Table of density and volume per atom for crystals of space group P-3m1 that contain carbon

Listed here are 12 crystals of space group P-3m1 that contain carbon together with their density and volume per atom, which were obtained from SevenNet-l3i5 calculations in SevenNet.

| crystal | density (g/cm³) | volume per atom (Å³) |
|---|---|---|
| HfWC2 | 13.56 | 11.8 |
| ZrHf2CN2 | 11.13 | 12.1 |
| TiWCN | 10.49 | 10.2 |
| Hf3Mo3Si2C4 | 9.69 | 13.2 |
| ScTaInC | 8.60 | 17.0 |
| Ti3Ta3Al2C4 | 8.30 | 13.1 |
| HfNbAlC | 8.14 | 15.8 |
| Gd2CF2 | 7.65 | 15.8 |
| Zr3CN2 | 6.90 | 12.6 |
| Zr3Mo3Si2C4 | 6.84 | 13.5 |
| Cr2C | 6.50 | 9.9 |
| Ti3Mo3Si2C4 | 6.15 | 12.1 |

At the upper end of the range of volume per atom lies ScTaInC with 17.0 Å³, and at the lower end Cr2C with 9.9 Å³. Here the density and the volume per atom appear to be largely unrelated. Density is the mean atomic mass divided by the volume per atom. With the mass in u and the volume in Å³, multiplying by 1.6605 gives the density in g/cm³.